# Shear modulus, elastic constant C44 and elastic constant C11 of crystals of two elements

Listed are 15 crystals of two elements with their shear modulus, elastic constant C44 and elastic constant C11, as calculated with rSCAN in VASP.

<table>
<tr><th>crystal</th><th>structure</th><th>shear modulus (GPa)</th><th>C44 (GPa)</th><th>C11 (GPa)</th></tr>
<tr><td>TiN</td><td>rock salt</td><td>201</td><td>173.53</td><td>643</td></tr>
<tr><td>VN</td><td>rock salt</td><td>176</td><td>139.97</td><td>673</td></tr>
<tr><td>GeO2</td><td>rutile</td><td>149</td><td>158.74</td><td>340</td></tr>
<tr><td>MgO</td><td>rock salt</td><td>140</td><td>160.62</td><td>325</td></tr>
<tr><td>AlN</td><td>wurtzite</td><td>135</td><td>125.33</td><td>415</td></tr>
<tr><td>TiPt3</td><td>Cu3Au type</td><td>116</td><td>147.14</td><td>366</td></tr>
<tr><td>HfRu</td><td>CsCl type</td><td>108</td><td>85.58</td><td>414</td></tr>
<tr><td>TiPd3</td><td>Cu3Au type</td><td>95</td><td>119.83</td><td>291</td></tr>
<tr><td>CaO</td><td>rock salt</td><td>82</td><td>76.68</td><td>240</td></tr>
<tr><td>ZrAs</td><td>rock salt</td><td>69</td><td>41.04</td><td>311</td></tr>
<tr><td>Si2Ge</td><td>I4_1/amd</td><td>66</td><td>78.53</td><td>186</td></tr>
<tr><td>InN</td><td>wurtzite</td><td>60</td><td>54.92</td><td>231</td></tr>
<tr><td>CdO</td><td>rock salt</td><td>54</td><td>52.35</td><td>225</td></tr>
<tr><td>GaSb</td><td>zinc blende</td><td>37</td><td>51.47</td><td>79</td></tr>
<tr><td>HfPt</td><td>CsCl type</td><td>36</td><td>47.17</td><td>227</td></tr>
</table>

Crystals with a higher elastic constant C11 generally have a higher shear modulus. The tendency does not hold for HfRu and MgO: the elastic constant C11 of HfRu is higher (414 GPa against 325 GPa), while its shear modulus is lower (108 GPa against 140 GPa). The comparison of AlN with GeO2 also runs counter to the tendency. The elastic constant C11 of AlN is higher (415 GPa against 340 GPa), while its shear modulus (135 GPa) is lower than that of GeO2 (149 GPa). Among these crystals the elastic constant C11 is highest for VN (673 GPa) and lowest for GaSb (79 GPa).